Below are 10 crystals that contain zinc. Their elastic constant C44, elastic constant C12 and Debye temperature were computed at the PBEsol level with ABINIT 10.8.3.

```
crystal    structure  C44 (GPa)  C12 (GPa)  elastic Debye temperature (K)
ZnIn2       fluorite         12         39                            161
Zn2HgTe3       I-4m2         27         24                            186
ZnSnSb2        I-42d         30         38                            215
Zn2HgTeS2       P3m1         20         46                            221
MgZnSe2        P-4m2         27         28                            252
ZnSnAs2        I-42d         43         47                            274
Zn2CdS3        I-4m2         37         37                            298
CaZn3O4        P-43m         41        114                            349
ZnSnP2         I-42d         54         54                            351
LiZn           Fd-3m         52         40                            363
```

The Debye temperature ranges from 161 K for ZnIn2 to 363 K for LiZn. So LiZn has the highest value, and ZnIn2 has the lowest. There is a general trend between the elastic constant C44 and the Debye temperature. It is not strict, but a higher elastic constant C44 mostly means a higher Debye temperature.

Zn2HgTe3 and Zn2HgTeS2 run against this tendency. Although Zn2HgTe3 has the higher elastic constant C44 (27 GPa, compared with 20 GPa for Zn2HgTeS2), its Debye temperature of 186 K is lower than the 221 K of Zn2HgTeS2. Look at ZnSnP2 351 K, ZnSnAs2 274 K, ZnSnSb2 215 K. The crystals differ only in one element, which descends its group. The Debye temperature decreases throughout.